Crystals that contain nickel and their net spin moment per atom and mean nearest-neighbour distance

For 9 crystals that contain nickel, we calculated the net spin moment per atom and mean nearest-neighbour distance with r2SCAN as implemented in VASP.

| crystal | structure | net moment per atom (μB) | mean nearest-neighbour distance (Å) |
|---|---|---|---|
| Fe3CoNi5Pt3 | Pmm2 | 1.384 | 2.543 |
| LaNi2Pd3 | Cmmm | 0.233 | 2.637 |
| Fe3Co2Ni6Pt | Pm | 1.410 | 2.464 |
| CoNi | WC type | 1.271 | 2.464 |
| Sr2NiSO6 | I4/m | 0.200 | 1.915 |
| MnNi2Hg | Heusler | 1.275 | 2.619 |
| Al4Co2Ni | Cm | 0.213 | 2.420 |
| MgFe4NiO8 | R3m | 1.571 | 1.955 |
| Ni2CuAg | F-43m | 0.219 | 2.530 |

LaNi2Pd3 shows the largest mean nearest-neighbour distance, 2.637 Å. At the other end, Sr2NiSO6 has the smallest mean nearest-neighbour distance, 1.915 Å. We find no clear link between the mean nearest-neighbour distance and the net spin moment per atom in this set. LaNi2Pd3 and MnNi2Hg have nearly the same mean nearest-neighbour distance, 2.637 Å and 2.619 Å, but their net spin moment per atom differs clearly, 0.233 μB against 1.275 μB.

Calculations of this kind do not show whether all of these crystals can be made. Some of them exist only on paper.